Using Quantum ESPRESSO 7.5 at the rVV10 level, the band gap and volume per atom were computed for 13 crystals that contain lithium, and the table below reports them.

| crystal | structure | band gap (eV) | volume per atom (Å³) |
|---|---|---|---|
| LiTaO3 | Cmcm | 3.516 | 14.2 |
| LiLaBr4 | R-3m | 1.804 | 28.6 |
| LiZnP | half-Heusler | 1.349 | 16.1 |
| Li3Sb | Fm-3m | 0.733 | 17.8 |
| LiZnN | half-Heusler | 0.424 | 10.1 |
| Li3Bi | Fm-3m | 0.397 | 19.1 |
| LiGaSi | half-Heusler | 0.292 | 17.4 |
| LiInSi | half-Heusler | 0.275 | 20.9 |
| LiAlSi | half-Heusler | 0.252 | 17.7 |
| LiAsBr4 | R-3m | 0.000 | 25.3 |
| Li2CdSi | Heusler | 0.000 | 16.2 |
| LiAg2Sn | Heusler | 0.000 | 18.8 |
| Li2CdGe | Heusler | 0.000 | 16.9 |

The band gap gives little indication of the volume per atom here, since the two do not follow each other in any clear way. The series LiAlSi 0.252 eV, LiGaSi 0.292 eV, LiInSi 0.275 eV differs in a single element that descends one group, but along it the band gap does not move consistently in either direction.